## Computed density of states near the Fermi level and work function for a set of films with (111) faces

We calculated the density of states near the Fermi level and work function of 8 films with (111) faces with PBE, using PySCF 2.15.1, and the results are collected in the following table. Prior to these calculations, the geometries were relaxed with PBEsol.

<table>
<tr><th>crystal</th><th>crystal structure</th><th>film</th><th>DOS within 0.2 eV of the Fermi level (states/eV per atom)</th><th>work function (eV)</th></tr>
<tr><td>Mo(111)</td><td>bcc</td><td>6.3 Å</td><td>1.048</td><td>4.00</td></tr>
<tr><td>Ta(111)</td><td>bcc</td><td>4.7 Å</td><td>0.964</td><td>3.77</td></tr>
<tr><td>Li2InCd(111)</td><td>–</td><td>8 Å, In at the surface</td><td>0.431</td><td>4.16</td></tr>
<tr><td>W(111)</td><td>bcc</td><td>10.9 Å</td><td>0.468</td><td>4.10</td></tr>
<tr><td>Pt(111)</td><td>fcc</td><td>20.5 Å</td><td>1.848</td><td>5.68</td></tr>
<tr><td>PtRu3(111)</td><td>Cu3Au type</td><td>8.8 Å</td><td>1.327</td><td>5.26</td></tr>
<tr><td>Ag(111)</td><td>fcc</td><td>11.7 Å</td><td>0.273</td><td>4.53</td></tr>
<tr><td>Ir(111)</td><td>fcc</td><td>11.1 Å</td><td>1.102</td><td>2.06</td></tr>
</table>

No clear relation between the work function and the density of states near the Fermi level is apparent in these data. Among the crystals considered, Pt(111) has the largest work function (5.68 eV) and Ir(111) the smallest (2.06 eV).